Minimum direct gaps of crystals that contain germanium

The table below collects the minimum direct gaps for 15 crystals that contain germanium, computed with HSE06 in VASP. One thing to keep in mind is that the structures were relaxed beforehand with a different method, PBEsol. Unlike the other columns, the mean atomic mass follows from the formula alone.

```
crystal    structure  minimum direct gap (eV)  mean atomic mass (u)
Li2TiGeO5     P4/nmm                    5.786                 23.82
Ti2GeO6           C2                    5.537                 29.37
Ge2CO6          C222                    5.511                 28.14
Si3Ge3N8          Pm                    4.959                 29.59
Ti3GeO8         C222                    4.018                 28.69
GeC         wurtzite                    3.961                 42.32
Hf3GeO8         Pmmm                    3.304                 61.34
TiGe2SnO6     P4/mmm                    3.166                 40.78
ZrTiGe2O6      Fm-3m                    2.867                 38.03
Zn3GeO4           Cm                    2.567                 41.60
HfGe2N4          R3m                    2.197                 54.25
Ag2GeS3       Cmc2_1                    1.716                 64.09
Si5Ge6Sn          C2                    1.113                 57.91
SiGe9           Imm2                    1.035                 68.18
Si3Ge           Fmm2                    0.928                 39.22
```

Of all the crystals here, Li2TiGeO5 gives the largest minimum direct gap, 5.786 eV, and Si3Ge the smallest minimum direct gap, 0.928 eV. On the whole, minimum direct gap and mean atomic mass pull in opposite directions, in the sense that crystals whose minimum direct gap is larger mostly have a lower mean atomic mass. Take Hf3GeO8 and Si3Ge, though. The minimum direct gap of Hf3GeO8 is larger, 3.304 eV to 0.928 eV, but its mean atomic mass, at 61.34 u, is higher than the 39.22 u of Si3Ge. Some of these crystals exist only on paper, and calculations of this kind cannot tell whether all of them can be made.